**Summary of lattice parameter a and density of states near the Fermi level in crystals of space group R-3m that contain tellurium**

For 9 crystals of space group R-3m that contain tellurium, we calculated the lattice parameter a and density of states near the Fermi level with vdW-DF-cx, using SIESTA 5.4.2, and collect the results here. Unlike the other columns, the mean atomic mass follows directly from the formula.

```
crystal,mean atomic mass (u),a (Å),DOS within 0.2 eV of the Fermi level (states/eV per atom)
BiTe,168.29,4.8523,0.6
HgPbTe2,165.75,4.4434,0.3
ZnPbTe2,131.94,4.2914,0.1
La2TeI2,131.84,4.4663,0.5
SnTe2,124.64,4.2028,0.7
In2Te3,122.49,4.3202,0.3
GaInTe2,109.94,4.3010,0.4
ZnCdTe2,108.25,4.1558,0.4
Ga2Te2Se,94.72,4.0150,0.4
```

The largest lattice parameter a in the table belongs to BiTe (4.8523 Å), the smallest to Ga2Te2Se (4.0150 Å). Looking across the table, lattice parameter a and mean atomic mass mostly move together, a larger lattice parameter a usually meaning a higher mean atomic mass. In2Te3 runs against this trend: its lattice parameter a is larger than that of ZnPbTe2 (4.3202 Å against 4.2914 Å), yet its mean atomic mass, at 122.49 u, is lower than the 131.94 u of ZnPbTe2. HgPbTe2 and La2TeI2 have nearly the same lattice parameter a (4.4434 Å and 4.4663 Å) but clearly different mean atomic masses (165.75 u and 131.84 u).